Using GPAW, the ionisation energy, minimum direct gap and electron affinity of 9 films with (0001) faces were calculated with PBE. The results are tabulated below. The calculations were performed on structures relaxed in advance with PBEsol.

| crystal | crystal structure | film | ionisation energy (eV) | minimum direct gap (eV) | electron affinity (eV) |
|---|---|---|---|---|---|
| GeO2(0001) | P3_121 | 7.6 Å | 8.0 | 2.90 | 5.166 |
| In2O3(0001) | R-3c | 7.2 Å | 6.7 | 1.67 | 5.037 |
| In2S3(0001) | R-3c | 5.9 Å | 5.9 | 1.43 | 4.479 |
| Ga2O3(0001) | R-3c | 11.2 Å | 7.0 | 2.83 | 4.144 |
| Ge(0001) | P6_3/mmc | 13.1 Å, H-capped | 4.2 | 0.31 | 3.902 |
| Si(0001) | P6_3/mmc | 9.5 Å, H-capped | 4.5 | 1.53 | 3.546 |
| CO2(0001) | P3_221 | 7.7 Å | 8.8 | 5.56 | 3.405 |
| Na3Bi(0001) | P6_3/mmc | 9.6 Å | 2.8 | 0.15 | 2.679 |
| Al2O3(0001) | – | 9 Å, Al at the surface | 6.6 | 4.88 | 1.741 |

The minimum direct gap is largest for CO2(0001) and smallest for Na3Bi(0001), with values of 5.56 eV and 0.15 eV respectively. In general, the ionisation energy is higher where the minimum direct gap is larger. One exception is given by Al2O3(0001) and Ga2O3(0001), with values of minimum direct gap of 4.88 eV and 2.83 eV and values of ionisation energy of 6.6 eV and 7.0 eV. Here the crystal with the larger minimum direct gap, Al2O3(0001), has the lower ionisation energy. A mean minimum direct gap of 3.57 eV is found for the 5 crystals that contain oxygen. For the others, the mean is 0.85 eV.